### Computed minimum direct gaps of crystals of space group C2

The data cover 6 crystals of space group C2. Their minimum direct gaps were computed in SIESTA 5.4.2 at the PW91 level. Atomic positions and cells were relaxed beforehand with PBEsol. The mean atomic mass follows directly from the formula of each crystal.

```
crystal      mean atomic mass (u)  minimum direct gap (eV)
Mg2Cd2Te3Se                 91.90                    1.575
Ga3SbAs2                    80.13                    0.253
ZrSi2GeO8                   29.00                    4.460
Li2TaNbO6                   38.37                    3.808
Al3Ga2Sb5                   82.92                    1.006
Pb2P2S7                     63.71                    1.927
```

Among these crystals, the minimum direct gap is largest for ZrSi2GeO8 (4.460 eV). It is smallest for Ga3SbAs2 (0.253 eV). The minimum direct gap and the mean atomic mass tend to move in opposite directions. Where the minimum direct gap is larger, the mean atomic mass is mostly lower. Mg2Cd2Te3Se and Ga3SbAs2 go against this tendency. Mg2Cd2Te3Se has the larger minimum direct gap of the two (1.575 eV against 0.253 eV). Yet its mean atomic mass is higher (91.90 u against 80.13 u).